# Results for crystals of space group P-62m: volume per atom, Poisson's ratio and bulk modulus

The table lists volume per atom, Poisson's ratio and bulk modulus for 17 crystals of space group P-62m, calculated with SevenNet-l3i5 in SevenNet.

```
crystal       volume per atom (Å³)  Poisson's ratio  bulk modulus (GPa)
Ru2P                          13.5           0.4451              251.96
La3TiO6                       20.5           0.4069               84.99
ZrZnP                         16.5           0.4052              126.00
ZrCoP                         14.3           0.3946              176.77
RuRe5                         14.9           0.3945              361.63
Zr3Al3Ag2Pd                   18.6           0.3897              116.20
FeRhGe                        14.5           0.3894              174.63
K5AgSe3                       37.1           0.3809               20.00
Ru5Re                         14.1           0.3791              349.78
ZrNiP                         14.5           0.3776              175.95
Rb2KTi3P3Br6                  30.2           0.3756               35.79
RbK2Ti3P3Br6                  29.8           0.3723               36.45
ZrFeP                         14.2           0.3643              221.50
Sc6GaTe2                      22.8           0.3499               72.36
Ta5VN6                        11.3           0.3339              316.53
Mg6Si2B                       18.0           0.3113               61.14
Ta2NbP3                       16.0           0.2451              199.10
```

Sorting by the bulk modulus gives no clear trend in the Poisson's ratio. Of all entries, Ru2P has the highest Poisson's ratio, at 0.4451, and Ta2NbP3 the lowest, at 0.2451. The 3 crystals that contain ruthenium have a mean Poisson's ratio of 0.4062, the others one of 0.3640.